**Data brief on crystals of four elements: density, mean nearest-neighbour distance and band gap**

I ran PBEsol+U calculations in VASP on 12 crystals of four elements, and the table below collects their density, mean nearest-neighbour distance and band gap. The mean atomic mass needs no calculation. It is fixed by the formula.

```
crystal              density (g/cm³)  mean atomic mass (u)  mean nearest-neighbour distance (Å)  band gap (eV)
TiAg2MoO6 (P4/mmm)             6.440                  45.6                               2.0450          0.000
AlIrBi2O6 (P4/mmm)            10.546                  73.3                               2.0634          0.000
TiAu2MoO6 (P4/mmm)             8.866                  63.4                               2.0526          0.000
SrEuMg4Sb4 (P2/m)              4.653                  82.4                               2.9521          0.573
LuZn3As2P (P-6m2)              5.406                  78.8                               2.3626          0.818
ZnCd2Br4F2 (P4/mmm)            4.462                  72.0                               2.3249          1.258
HfTiN2O (I4mm)                 5.656                  54.1                               1.9448          1.401
ZrHfN2O (I4mm)                 6.029                  62.7                               2.0179          1.669
ZnCd2Br4F2 (I4/mmm)            4.084                  72.0                               2.3123          1.719
ZnAlPSe (R3m)                  3.977                  50.6                               2.3582          2.029
ZnAl4CdO8 (F-43m)              4.920                  29.6                               1.9364          3.325
Cs2MgZnF6 (Fm-3m)              5.382                  46.9                               2.2561          5.680
```

As a rule, the mean nearest-neighbour distance is larger where the mean atomic mass is higher, with some exceptions. Compare AlIrBi2O6 with ZnAlPSe: AlIrBi2O6 has the higher mean atomic mass (73.3 u versus 50.6 u), but a mean nearest-neighbour distance (2.0634 Å) that is smaller than that of ZnAlPSe (2.3582 Å).

I find another exception in ZrHfN2O and Cs2MgZnF6: ZrHfN2O has the higher mean atomic mass of the two (62.7 u versus 46.9 u) and still shows a smaller mean nearest-neighbour distance (2.0179 Å versus 2.2561 Å). SrEuMg4Sb4 has the largest mean nearest-neighbour distance here (2.9521 Å), while ZnAl4CdO8 has the smallest (1.9364 Å).